For 7 crystals of space group P4/mmm, we calculate the degree of spin polarisation near the Fermi level and mean nearest-neighbour distance with PBE, running the calculations in SIESTA 5.4.2, and collect the results in the table below.

| crystal | degree of spin polarisation (%) | mean nearest-neighbour distance (Å) |
|---|---|---|
| Fe2CoNi | 73.5 | 2.4721 |
| FePtIr6 | 21.0 | 2.6968 |
| TaRuPb2O6 | 55.4 | 2.1444 |
| MnNi6Pd | 53.3 | 2.5307 |
| Ba2MnCrO6 | 99.8 | 2.1265 |
| Sr2Co2O5 | 87.5 | 2.0294 |
| Zn2CoMo | 57.3 | 2.6199 |

The table shows an opposing tendency: a higher degree of spin polarisation near the Fermi level usually goes with a smaller mean nearest-neighbour distance. With a degree of spin polarisation near the Fermi level of 73.5 %, Fe2CoNi outranks TaRuPb2O6 at 55.4 %. Its mean nearest-neighbour distance, however, comes out larger: 2.4721 Å for Fe2CoNi against 2.1444 Å for TaRuPb2O6.